Calculated distance to the site's neighbours, maximum atomic spin moment and change in volume per atom of 10 point defects in crystals that contain chromium are given below. Method: PBEsol. Program: VASP 6.6.1.

```
crystal	crystal structure	defect	mean distance to neighbours (Å)	max. spin moment of an atom (μB)	change in volume (%)
NaLiCrO4	Cmcm	Ta-doped, cell of 28 atoms	1.856	0.2	3.103
NbCrO4	I-4m2	12.5% N	1.922	2.4	-0.560
CuCrO2	C2/m	Sc-doped, cell of 32 atoms	2.083	2.7	2.483
TiCrN2	P4/mmm	Mn-doped, cell of 32 atoms	2.080	2.8	-0.092
CrCuS2	R3m	Te-doped, cell of 28 atoms	2.523	2.8	2.818
Cr2CuSe4	spinel	Fe-doped, cell of 28 atoms	2.334	2.8	0.741
Cr2CdS4	spinel	12.5% P	2.390	2.8	-0.526
Cr2CdSe4	spinel	Au-doped, cell of 28 atoms	2.536	2.9	-1.477
CrTe	NiAs type	5.56% I	2.869	3.4	1.213
Mn2CrO4	C2/c	Cl-doped, cell of 28 atoms	2.401	4.2	3.984
```

Maximum atomic spin moment and distance to the site's neighbours tend to rise together: where maximum atomic spin moment is larger, distance to the site's neighbours is mostly larger. One exception: Cl-doped Mn2CrO4, with maximum atomic spin moment 4.2 μB, has a distance to the site's neighbours of 2.401 Å, while Au-doped Cr2CdSe4, with maximum atomic spin moment 2.9 μB, has 2.536 Å. So Cl-doped Mn2CrO4 has the larger maximum atomic spin moment but its distance to the site's neighbours is smaller. Of the crystals listed, Cl-doped Mn2CrO4 has the largest maximum atomic spin moment and Ta-doped NaLiCrO4 the smallest.